## Chlorine-doped crystals: substitution energy, maximum gap near the Fermi level and distance to the site's neighbours

The table below gives the substitution energy, maximum gap near the Fermi level and distance to the site's neighbours of 14 chlorine-doped crystals, as calculated with PBEsol in VASP.

```
crystal   crystal structure                                                               defect  substitution energy (eV)  max. gap near the Fermi level (eV)  mean distance to neighbours (Å)
Cs3TaO8               I-42m                                           Cl-doped, cell of 24 atoms                     −0.21                                2.14                             2.44
SnSiO4                 P2_1                                           Cl-doped, cell of 24 atoms                      3.81                                2.71                             2.23
BeSe            zinc blende                                           Cl-doped, cell of 54 atoms                      1.60                                2.47                             2.34
SiGeO4                 Cmmm                                           Cl-doped, cell of 24 atoms                      5.97                                1.99                             2.35
SnO2               P4_2/mnm  Cl-doped, −0.8% biaxial strain in the (001) plane, cell of 24 atoms                      3.98                                0.54                             2.42
Mg2MnSe3               Immm                                           Cl-doped, cell of 36 atoms                      0.36                                0.88                             2.81
ZrO2               P4_2/nmc                                           Cl-doped, cell of 24 atoms                      6.42                                3.26                             2.42
Ca3CdO4                Cmmm                                           Cl-doped, cell of 32 atoms                      3.75                                2.28                             2.62
Zn2TeSe                 R3m                                           Cl-doped, cell of 28 atoms                      1.02                                0.47                             2.66
BaZrO3               I4/mcm                                           Cl-doped, cell of 30 atoms                      4.15                                2.94                             2.50
MgZnTe2               P-4m2                                           Cl-doped, cell of 32 atoms                      0.35                                1.38                             2.77
Cd4Te3Se               Pmm2                                           Cl-doped, cell of 32 atoms                      0.52                                0.41                             2.82
Mg4TeSe3              P-43m                                           Cl-doped, cell of 32 atoms                      0.87                                1.83                             2.65
Pb3SeS2              I4/mmm                                           Cl-doped, cell of 30 atoms                     −0.28                                0.22                             3.13
```

As a rule, the maximum gap near the Fermi level and the distance to the site's neighbours move in opposite directions in this table, although individual crystals may depart from this. An exception is found in Cl-doped BaZrO3 and Cl-doped SiGeO4. The maximum gap near the Fermi level of Cl-doped BaZrO3 is larger (2.94 eV against 1.99 eV), but its distance to the site's neighbours, at 2.50 Å, is larger than that of Cl-doped SiGeO4, at 2.35 Å.

The mean distance to the site's neighbours is 2.43 Å for the 7 crystals that contain oxygen, as against 2.74 Å for the rest of the table. The values of distance to the site's neighbours lie between 2.23 Å, found for Cl-doped SnSiO4, and 3.13 Å, found for Cl-doped Pb3SeS2.

Only neutral defects are treated, and the pure elements serve as the reservoirs with which atoms are exchanged.